# Crystals of space group P4/mbm that contain silicon and their elastic constant C12 and lattice parameter c

For 9 crystals of space group P4/mbm that contain silicon, the elastic constant C12 and lattice parameter c were calculated with PET-OMat-S, using UPET. The results are given in the following table.

```
crystal   C12 (GPa)   c (Å)
TiTa2Si2     101.43  3.4942
Hf2TaSi2     100.14  3.7156
Zr2TaSi2      93.29  3.7582
Lu2Pd2Si      88.02  3.7701
Zr2WSi2      105.60  3.7750
Ti2PdSi2      97.20  3.7811
Ti2RuSi2     150.54  3.8578
Ti2PtSi2     121.47  3.8674
Ti2IrSi2     156.06  3.9179
```

Among these crystals, Lu2Pd2Si had the lowest elastic constant C12 (88.02 GPa) and Ti2IrSi2 the highest (156.06 GPa). Crystals with a higher elastic constant C12 generally also had a larger lattice parameter c. An exception to this tendency was TiTa2Si2: its elastic constant C12 was higher than that of Lu2Pd2Si (101.43 GPa against 88.02 GPa), yet its lattice parameter c was smaller (3.4942 Å against 3.7701 Å).